Calculations with r2SCAN+D4 in VASP 6.6.1 gave the effective hole mass, effective electron mass and lattice parameter a shown below for 6 crystals of space group R-3m.

```
crystal,hole mass (mₑ),electron mass (mₑ),a (Å)
Sb2TeSe2,0.30,0.1,4.12
Bi2Te3,0.19,0.1,4.40
Bi2Se3,0.33,0.2,4.14
Sb2S3,0.77,0.2,3.89
La2Te2S,1.31,0.6,4.49
KN3,2.27,1.0,4.11
```

Crystals with a larger effective hole mass mostly have a larger effective electron mass as well. The extremes of effective hole mass are 2.27 mₑ for KN3 and 0.19 mₑ for Bi2Te3.